For 10 films that contain selenium, we calculated the electron affinity and minimum direct gap using WC as implemented in SIESTA, and the results are collected here. All structures had been relaxed with PBE before these calculations.

```
crystal            crystal structure    film  electron affinity (eV)  minimum direct gap (eV)
BaPbSeS(11-20)                   R3m   4.5 Å                     1.6                      2.5
Mg3HgSeS3(11-20)                P3m1  10.3 Å                     3.7                      2.0
Zn5Te3Se2(11-20)                 R3m   6.4 Å                     3.4                      2.0
Pb3SeS2(100)                    Imm2   4.3 Å                     3.2                      1.8
K2Au2GeSe4(010)                 Fddd  14.0 Å                     3.6                      1.5
Cd3Hg2Te4Se(100)               I-4m2   7.0 Å                     3.9                      1.2
Sn2Pb3SeS4(11-20)                R3m   8.5 Å                     3.3                      1.1
PbSe(110)                  rock salt  13.2 Å                     3.7                      0.9
PdSeS(100)                    Pca2_1   5.8 Å                     4.7                      0.9
InCuSeS(11-20)                  P3m1   6.0 Å                     4.6                      0.5
```

Crystals with a larger electron affinity tend to have a smaller minimum direct gap. Compare Mg3HgSeS3(11-20) and Sn2Pb3SeS4(11-20): the electron affinity is larger for Mg3HgSeS3(11-20) (3.7 eV against 3.3 eV), while the minimum direct gap of Mg3HgSeS3(11-20) is larger (2.0 eV against 1.1 eV).